Calculated density, volume per atom and band gap (method PBEsol, code VASP 6.6.1) are tabulated for 8 crystals that contain zinc.

```
crystal                  density (g/cm³)  volume per atom (Å³)  band gap (eV)
Mg2ZnCd4Se7 (R3m)                   4.95                  26.8            0.8
Zn4BeCdHg2Te4Se4 (Fmm2)             6.32                  26.5            0.4
Zn3HgSe4 (R3m)                      6.18                  23.9            0.2
Zn2SnPb2S5 (R3m)                    6.47                  21.2            0.0
LuZn (CsCl type)                    9.85                  20.3            0.0
Zn2Cu4SiGeS8 (C2)                   4.30                  17.9            0.9
SrZn2N2 (P-3m1)                     6.18                  13.2            0.6
Mn2ZnO4 (I4_1/amd)                  5.33                  10.7            0.6
```

In the table, Zn2Cu4SiGeS8 has the lowest density, 4.30 g/cm³, and LuZn the highest, 9.85 g/cm³. Band gap and density mostly move in opposite directions in this set. The trend does not hold for Zn4BeCdHg2Te4Se4 compared with Zn3HgSe4. With a band gap of 0.4 eV against 0.2 eV, Zn4BeCdHg2Te4Se4 still has the higher density, 6.32 g/cm³ against 6.18 g/cm³.

Band gaps calculated with PBEsol are usually smaller than measured ones.